Using PBEsol in VASP 6.6.1, we calculated the surface energy, band gap and work function of 16 films that contain thallium, which the table below summarizes.

```json
[
  {"crystal": "Tl2NiSnTe4(100)", "crystal structure": "I-42m", "film": "8.4 Å", "surface energy (J/m²)": 0.26, "band gap (eV)": 0.00, "work function (eV)": 4.743},
  {"crystal": "TlAuSe2(100)", "crystal structure": "I-4m2", "film": "9.2 Å", "surface energy (J/m²)": 0.08, "band gap (eV)": 0.00, "work function (eV)": 4.622},
  {"crystal": "BaMg2Tl(110)", "crystal structure": "Heusler", "film": "8.1 Å", "surface energy (J/m²)": 0.53, "band gap (eV)": 0.00, "work function (eV)": 3.130},
  {"crystal": "TlNi2Se2(101)", "crystal structure": "I4/mmm", "film": "3.7 Å", "surface energy (J/m²)": 0.50, "band gap (eV)": 0.00, "work function (eV)": 4.527},
  {"crystal": "NaTl(001)", "crystal structure": "Fd-3m", "film": "11.2 Å", "surface energy (J/m²)": 0.41, "band gap (eV)": 0.00, "work function (eV)": 2.983},
  {"crystal": "InTlBi2(100)", "crystal structure": "Pmma", "film": "4.8 Å", "surface energy (J/m²)": 0.31, "band gap (eV)": 0.00, "work function (eV)": 3.889},
  {"crystal": "YbTlSeS(11-20)", "crystal structure": "R3m", "film": "4.0 Å", "surface energy (J/m²)": 0.51, "band gap (eV)": 0.00, "work function (eV)": 5.162},
  {"crystal": "Tl2HgSiTe4(001)", "crystal structure": "I-42m", "film": "14.0 Å", "surface energy (J/m²)": 0.53, "band gap (eV)": 0.00, "work function (eV)": 5.129},
  {"crystal": "TlMo3Te3(10-10)", "crystal structure": "P6_3/m", "film": "8.2 Å", "surface energy (J/m²)": 0.14, "band gap (eV)": 0.00, "work function (eV)": 3.693},
  {"crystal": "LiTlGe(10-10)", "crystal structure": "P6_3mc", "film": "11.7 Å", "surface energy (J/m²)": 0.47, "band gap (eV)": 0.00, "work function (eV)": 4.132},
  {"crystal": "Li2TlCd(110)", "crystal structure": "F-43m", "film": "9.5 Å", "surface energy (J/m²)": 0.70, "band gap (eV)": 0.00, "work function (eV)": 3.960},
  {"crystal": "TlAuP2(11-20)", "crystal structure": "R3m", "film": "6.1 Å", "surface energy (J/m²)": 0.27, "band gap (eV)": 0.00, "work function (eV)": 4.725},
  {"crystal": "Li2MgTl(110)", "crystal structure": "Heusler", "film": "7.1 Å", "surface energy (J/m²)": 0.69, "band gap (eV)": 0.00, "work function (eV)": 3.669},
  {"crystal": "BaTl2(10-10)", "crystal structure": "P6_3/mmc", "film": "18.2 Å", "surface energy (J/m²)": 0.82, "band gap (eV)": 0.00, "work function (eV)": 3.931},
  {"crystal": "TlMo3Se3(0001)", "crystal structure": "P6_3/m", "film": "8.9 Å", "surface energy (J/m²)": 1.06, "band gap (eV)": 0.00, "work function (eV)": 4.421},
  {"crystal": "TlNi2S2(101)", "crystal structure": "I4/mmm", "film": "3.6 Å", "surface energy (J/m²)": 0.46, "band gap (eV)": 0.00, "work function (eV)": 4.641}
]
```

The work function and the surface energy show no clear relation in this set. The surface energy is highest for TlMo3Se3(0001) (1.06 J/m²) and lowest for TlAuSe2(100) (0.08 J/m²). InTlBi2(100) and BaTl2(10-10) are close in work function (3.889 eV versus 3.931 eV) but differ clearly in surface energy (0.31 J/m² versus 0.82 J/m²).